**Calculated lattice parameter a and density of crystals of the CsCl type**

Using SevenNet with SevenNet-0, lattice parameter a and density were computed for 17 crystals of the CsCl type, and these values make up the table below.

```
crystal,a (Å),density (g/cm³)
NiPt,2.9844,15.85
LiAu,3.1368,10.97
InPd,3.3086,10.14
NiSn,3.1937,9.04
GaCo,2.8818,8.93
MnCo,2.7809,8.79
GaNi,2.9140,8.62
YRh,3.4449,7.79
MnNi,2.9160,7.61
VFe,2.8853,7.38
ZrCu,3.2731,7.33
NiO,2.5798,7.22
ZnO,2.6897,6.94
BeNi,2.6048,6.36
YCu,3.4780,6.02
NaAg,3.5615,4.81
MgSc,3.6011,2.46
```

Of all entries, NiPt shows the highest density (15.85 g/cm³), while MgSc shows the lowest (2.46 g/cm³). For this set, knowing lattice parameter a tells us little about density.